Crystals of space group Cmm2, minimum direct gaps

For 12 crystals of space group Cmm2, we calculated the minimum direct gaps with HSE06@PBE, using GPAW. The results are collected in the following table. Before these calculations, all structures were relaxed with PBEsol. Unlike the other columns, the mean atomic mass is simply worked out from the formula.

```
crystal,mean atomic mass (u),minimum direct gap (eV)
Ca2MgHgI2N2,73.4,1.9
SiGeSn2O8,38.8,3.3
Al3GaSb2As2,68.0,1.1
Ca2MgZnI2N2,56.5,1.8
Zr2GeSnO8,41.8,4.4
Mg3CdSe2S2,50.9,3.1
Ga2AsP,61.3,2.0
Mg3HgSe2S2,61.9,2.5
Ca2MgCdI2N2,62.3,1.7
ZrSi2GeO8,29.0,4.4
Si2GeSnO8,31.3,4.4
MgCd3Se2S2,72.9,2.1
```

On the whole, a higher mean atomic mass tends to come with a smaller minimum direct gap. MgCd3Se2S2 and Ca2MgZnI2N2 go against this tendency. With a mean atomic mass of 72.9 u, MgCd3Se2S2 is above Ca2MgZnI2N2 (56.5 u), while the minimum direct gap of MgCd3Se2S2, 2.1 eV, is larger than that of Ca2MgZnI2N2, 1.8 eV. A further case that runs against the tendency: Ca2MgHgI2N2 has a higher mean atomic mass than Al3GaSb2As2 (73.4 u and 68.0 u), and still its minimum direct gap is larger, at 1.9 eV compared with 1.1 eV for Al3GaSb2As2.